Calculated surface energy and mean nearest-neighbour distance of films that contain cobalt

Here we compare 8 films that contain cobalt by their surface energy and mean nearest-neighbour distance. The values are not measured but calculated, with PET-OMat-S in UPET.

| crystal | crystal structure | film | surface energy (J/m²) | mean nearest-neighbour distance (Å) |
|---|---|---|---|---|
| Co2C(100) | Pnnm | 4.3 Å | 2.22 | 1.8664 |
| CoTe(10-10) | NiAs type | 6.7 Å | 0.48 | 2.5434 |
| CoPtSi2(010) | Pmc2_1 | 17.7 Å | 1.96 | 2.3016 |
| FeCo(110) | CsCl type | 7.9 Å | 2.32 | 2.4151 |
| CoNi2Pt3(110) | P4/mmm | 3.8 Å | 2.10 | 2.5321 |
| Al4CoPtRu2(110) | P4/mmm | 6.3 Å | 1.86 | 2.5339 |
| FeCoB2(010) | P2_1/m | 4.5 Å | 3.06 | 1.9389 |
| MgCo2(10-10) | P6_3/mmc | 4.1 Å | 1.60 | 2.4355 |

On the whole, the mean nearest-neighbour distance is smaller where the surface energy is higher, though the tendency is not without exceptions. Not every pair fits, however. For FeCo(110) and Co2C(100) the surface energy is 2.32 J/m² and 2.22 J/m², and the mean nearest-neighbour distance is 2.4151 Å and 1.8664 Å, so the higher surface energy here goes with the larger mean nearest-neighbour distance. The mean nearest-neighbour distance ranges from 1.8664 Å for Co2C(100) to 2.5434 Å for CoTe(10-10).